Calculated density and lattice parameter a for crystals with the rutile structure that contain sulfur

For 7 crystals with the rutile structure that contain sulfur, I give the density and lattice parameter a below. These are calculated values, obtained with PBEsol as implemented in GPAW.

```
crystal  density (g/cm³)  a (Å)
WS2                 7.63   5.84
HfS2                6.06   6.03
RhS2                5.35   5.31
NbS2                4.41   6.00
SnS2                4.36   6.07
GeS2                3.89   5.77
VS2                 3.79   5.67
```

In this table, the lattice parameter a and the density show no clear relation. For HfS2 and NbS2, a near match in lattice parameter a (6.03 Å, 6.00 Å) comes with a clear gap in density (6.06 g/cm³, 4.41 g/cm³).